Below are the minimum direct gap, ionisation energy and electron affinity of 11 films that contain oxygen. Each value was computed with PBE0@PBE in GPAW. Structural relaxation preceded the calculations and was done with PBE.

| crystal | crystal structure | film | minimum direct gap (eV) | ionisation energy (eV) | electron affinity (eV) |
|---|---|---|---|---|---|
| LaYO3(010) | P2_1/m | 7.6 Å | 5.239 | 5.88 | 0.82 |
| YClO(100) | P4/nmm | 9.8 Å | 6.732 | 7.50 | 1.03 |
| MgHf2O5(001) | Cmcm | 15.7 Å | 6.194 | 7.11 | 1.17 |
| ZrHfO4(010) | Pc | 15.9 Å | 6.411 | 8.86 | 2.45 |
| BAsO4(100) | I-4 | 6.9 Å | 6.270 | 8.75 | 2.48 |
| GaInO3(0001) | R-3 | 4.8 Å | 3.550 | 6.98 | 3.50 |
| ZnP2O6(001) | C2/c | 9.5 Å | 5.178 | 9.05 | 3.87 |
| NaSbO3(10-11) | R-3 | 13.5 Å | 4.239 | 8.10 | 3.88 |
| HfSnO4(010) | P2_1/m | 5.2 Å | 3.940 | 7.79 | 3.92 |
| BaSb2O6(11-20) | P-31m | 10.8 Å | 4.629 | 8.75 | 4.12 |
| ZnO(10-10) | wurtzite | 14.2 Å | 3.138 | 7.77 | 4.63 |

The minimum direct gap ranges from 3.138 eV for ZnO(10-10) to 6.732 eV for YClO(100). In most of the table, where the minimum direct gap is larger, the electron affinity is smaller.

Compare ZrHfO4(010) (minimum direct gap 6.411 eV, electron affinity 2.45 eV) with LaYO3(010) (minimum direct gap 5.239 eV, electron affinity 0.82 eV). The minimum direct gap is larger for ZrHfO4(010), but the electron affinity is larger, contrary to the tendency. The minimum direct gap hardly differs between LaYO3(010) and ZnP2O6(001), 5.239 eV against 5.178 eV, whereas the electron affinity differs clearly, 0.82 eV against 3.87 eV.